Results for crystals that contain selenium: minimum optical phonon frequency, maximum zone-centre phonon frequency without LO shift and density

This report covers 14 crystals that contain selenium. For each of them I calculated the minimum optical phonon frequency, maximum zone-centre phonon frequency without LO shift and density with PBEsol in the unnamed plane-wave code, and the table gives the values.

```
crystal               min. optical phonon at Γ (cm⁻¹)  max. phonon at Γ, no LO shift (cm⁻¹)  density (g/cm³)
Li2Al2SeS3 (C2)                                100.06                                   430              2.5
ZnAl2Se4 (I-42m)                                84.85                                   403              4.4
Al5CuSe8 (F-43m)                                81.68                                   387              4.8
AlAgSe2 (I-42d)                                 24.99                                   352              5.1
BaLiAgGeSe4 (I-4)                               38.12                                   320              5.2
Mg5ZnSe6 (P4/mmm)                              -41.91                                   272              4.6
HfSeO (half-Heusler)                          -108.33                                   252              8.9
HfSe2 (P2_1/c)                                  53.52                                   242              8.3
HfZnCu2Se4 (I-42m)                              43.83                                   237              6.4
HfSnSe4 (Imma)                                  12.99                                   220              6.6
Cd3TeSe2 (Cmc2_1)                               30.73                                   187              5.7
Pb4Se3S (P-6m2)                                 27.73                                   176              6.7
GeSn5Se6 (C2/m)                                -38.37                                   145              6.2
Sn5Te4Se (I4/mmm)                              -47.19                                   127              6.5
```

HfSeO comes out with the highest density in the table, 8.9 g/cm³, while the lowest density, 2.5 g/cm³, belongs to Li2Al2SeS3. I see a general tendency for a higher maximum zone-centre phonon frequency without LO shift to go with a lower density.

The trend fails for HfSeO and GeSn5Se6. HfSeO leads in maximum zone-centre phonon frequency without LO shift, 252 cm⁻¹ to 145 cm⁻¹, and yet its density of 8.9 g/cm³ is higher than the 6.2 g/cm³ of GeSn5Se6. The mean density differs between the two groups, at 7.6 g/cm³ for the 4 crystals that contain hafnium and 5.2 g/cm³ for all others. Negative numbers in this phonon table stand for imaginary frequencies. Each one tells me that the structure, as given, is not stable.